# Films that contain indium and their calculated electron affinity, minimum direct gap and ionisation energy

For 9 films that contain indium, we calculated the electron affinity, minimum direct gap and ionisation energy with RPBE, using VASP 6.6.1. The results are collected in the table below. Prior to these calculations, the structures were relaxed with PBEsol.

| crystal | crystal structure | film | electron affinity (eV) | minimum direct gap (eV) | ionisation energy (eV) |
|---|---|---|---|---|---|
| InAlN2(010) | Pmc2_1 | 17.3 Å | 3.91 | 1.24 | 5.0 |
| GaInSb2(11-20) | P3m1 | 4.5 Å | 3.60 | 1.33 | 4.9 |
| In2S3(0001) | R-3c | 5.9 Å | 4.28 | 1.53 | 5.8 |
| GaInO3(001) | C2/m | 11.8 Å | 5.64 | 0.72 | 6.3 |
| Sc3In2N5(010) | Immm | 6.9 Å | 2.90 | 0.92 | 3.8 |
| InN(11-20) | wurtzite | 3.5 Å | 4.16 | 1.30 | 5.3 |
| InAs(110) | zinc blende | 10.7 Å | 4.00 | 0.76 | 4.8 |
| In2TeS(100) | Pmn2_1 | 4.2 Å | 4.18 | 1.24 | 5.2 |
| AlIn2P2N(11-20) | P3m1 | 3.8 Å | 3.57 | 1.95 | 5.5 |

A higher ionisation energy is mostly accompanied by a larger electron affinity in this set, though not in every case. An example that departs from the trend is AlIn2P2N(11-20). Its ionisation energy of 5.5 eV lies above the 4.8 eV of InAs(110), yet its electron affinity is smaller: 3.57 eV against 4.00 eV. Of all entries, GaInO3(001) shows the largest electron affinity and Sc3In2N5(010) the smallest, at 5.64 eV and 2.90 eV respectively. A mean electron affinity of 3.63 eV is found for the 4 crystals that contain nitrogen, compared with 4.34 eV for the rest.